This file holds density of states near the Fermi level and net spin moment per atom for 10 crystals that contain vanadium. The values come from LDA calculations run in FLEUR. The crystal structures were relaxed with rev-vdW-DF2 before these calculations. The mean atomic mass is given by the formula of each crystal. It is not a result of the calculations.

| crystal | structure | DOS within 0.2 eV of the Fermi level (states/eV per atom) | net moment per atom (μB) | mean atomic mass (u) |
|---|---|---|---|---|
| V2SbTe2 | P6_3/mmc | 0.94 | 0.43 | 96 |
| VPtTe2Se2 | P2/m | 0.63 | 0.23 | 110 |
| VGe2SbTe5 | P3m1 | 0.46 | 0.23 | 106 |
| VPt2Se6 | P-3m1 | 0.40 | 0.14 | 102 |
| ZrVSe2S2 | P-3m1 | 0.41 | 0.14 | 61 |
| HfVSe2S2 | P-3m1 | 0.39 | 0.12 | 75 |
| VWSe2S2 | P3m1 | 0.50 | 0.07 | 76 |
| VMoSe2S2 | P-6m2 | 0.66 | 0.00 | 61 |
| VMoS4 | P-6m2 | 0.54 | 0.00 | 46 |
| NbVSe2S2 | P-3m1 | 0.68 | 0.00 | 61 |

Mean net spin moment per atom: 0.30 μB for the 3 crystals that contain tellurium, 0.07 μB for the others. Crystals with a higher mean atomic mass mostly have a larger net spin moment per atom as well. There are exceptions. VWSe2S2 is an exception. Its mean atomic mass is higher than that of ZrVSe2S2 (76 u against 61 u). Yet its net spin moment per atom is smaller: 0.07 μB against 0.14 μB.